**Lattice parameter a, density and formation energy for a set of crystals of space group I-42m that contain sulfur**

The table below lists the lattice parameter a, density and formation energy of 10 crystals of space group I-42m that contain sulfur, as calculated with PET-OMat-S in UPET.

\begin{tabular}{lrrr}
\hline
crystal & a (Å) & density (g/cm³) & formation energy (eV/atom) \\
\hline
Na2FeSnS4 & 7.8450 & 2.9 & -0.6605 \\
Cu2HgGeS4 & 5.5392 & 5.4 & -0.2941 \\
NiCu2SnS4 & 7.6209 & 4.7 & -0.3243 \\
Li2TiCu2S4 & 5.6641 & 3.2 & -0.9201 \\
MgCd2HgS4 & 5.8816 & 4.7 & -0.7066 \\
FeCu2SnS4 & 5.4527 & 4.5 & -0.3368 \\
CoCu2SnS4 & 5.4227 & 4.5 & -0.3260 \\
Zn2AlAgS4 & 5.5853 & 3.9 & -0.7868 \\
In3TlS4 & 7.9053 & 5.3 & -0.2970 \\
CoCu2SiS4 & 5.2145 & 4.0 & -0.4040 \\
\hline
\end{tabular}

Comparing the density with the lattice parameter a across the table reveals no consistent pattern. The lattice parameter a is largest for In3TlS4, at 7.9053 Å, and smallest for CoCu2SiS4, at 5.2145 Å.